Formation energy, effective electron mass and mean nearest-neighbour distance in a set of crystals that contain calcium

The following table holds calculated values. It gives the formation energy, effective electron mass and mean nearest-neighbour distance for 15 crystals that contain calcium. The calculations used HSE06 in the unnamed code. The formula of each crystal gives its mean atomic mass. No calculation is involved in that value.

```
crystal	structure	formation energy (eV/atom)	mean atomic mass (u)	electron mass (mₑ)	mean nearest-neighbour distance (Å)
CaCu2SnSe3S	Cm	-0.804	69.4	0.206	2.4544
SrCaGe2O6	Pmma	-2.259	36.9	0.221	2.0287
CaCu2Se2	P-3m1	-1.038	65.0	0.154	2.5931
Ca2AuBrO2	R-3m	-2.119	64.8	0.526	2.2806
CaGeO3	cubic perovskite	-2.256	32.1	0.238	2.0200
CaMgGaAgSe4	I-4	-1.113	69.7	0.196	2.5309
SrCa3Nb2O9	P-3m1	-2.868	35.8	0.678	2.0761
SrCaGe2O6	P4/mmm	-2.258	36.9	0.220	2.0356
CaSiAs2	I-42d	-0.656	54.5	0.444	2.4938
CaSiF6	Fm-3m	-3.670	22.8	0.626	1.7597
CaHfN2	I4_1/amd	-1.525	61.6	0.208	2.2178
Ba2SrCaNb2O9	P-3m1	-2.929	48.8	0.869	2.1425
CaCu2S2	P-3m1	-1.122	46.3	0.221	2.4843
CaPbO3	R-3	-1.753	59.1	0.377	2.1700
Ca2ScBiO6	R-3	-2.468	43.0	0.732	2.1248
```

Among these crystals, the effective electron mass is largest for Ba2SrCaNb2O9 (0.869 mₑ). It is smallest for CaCu2Se2 (0.154 mₑ). Where the formation energy is higher, the effective electron mass is usually smaller. CaSiAs2 and SrCaGe2O6 (P4/mmm) form an exception. CaSiAs2 has the higher formation energy of the two, with -0.656 eV/atom against -2.258 eV/atom. Its effective electron mass, however, is larger, with 0.444 mₑ against 0.220 mₑ. The mean effective electron mass is 0.185 mₑ for the 3 crystals that contain selenium. It is 0.447 mₑ for all other crystals.